The following table contains calculated values of the formation energy, density and mean nearest-neighbour distance for 10 crystals of two elements. The calculations were performed in VASP 6.6.1 with PBE. The values of mean atomic mass were taken from the formulas and are not outputs of the calculations.

\begin{tabular}{lrrrr}
\hline
crystal & formation energy (eV/atom) & mean atomic mass (u) & density (g/cm³) & mean nearest-neighbour distance (Å) \\
\hline
WB2 (P6\_3/mmc) & -0.34 & 68.5 & 12.34 & 1.9399 \\
Ga6As (R-3m) & 0.01 & 70.5 & 4.83 & 2.4569 \\
Cu2Te (I4\_1/amd) & 0.16 & 84.9 & 6.71 & 2.5132 \\
AgCl (zinc blende) & -0.47 & 71.7 & 4.29 & 2.6206 \\
NbZn2 (cubic Laves) & -0.16 & 74.6 & 8.17 & 2.6690 \\
Ga5Mo2 (P4/mbm) & -0.10 & 77.2 & 7.87 & 2.6977 \\
TaW (I4\_1/amd) & -0.05 & 182.4 & 17.76 & 2.8083 \\
ZrAl2 (cubic Laves) & -0.54 & 48.4 & 4.53 & 2.8136 \\
LuAl2 (cubic Laves) & -0.49 & 76.3 & 6.51 & 2.9009 \\
Al2In (CdI2 type) & 0.16 & 56.3 & 4.59 & 2.9101 \\
\hline
\end{tabular}

No clear relation between mean nearest-neighbour distance and density is apparent in this table. Of the crystals in the table, Al2In has the largest mean nearest-neighbour distance, at 2.9101 Å, and WB2 has the smallest, at 1.9399 Å. Despite closely similar values of mean nearest-neighbour distance (2.8083 Å for TaW, 2.8136 Å for ZrAl2), the density is 17.76 g/cm³ for TaW and 4.53 g/cm³ for ZrAl2.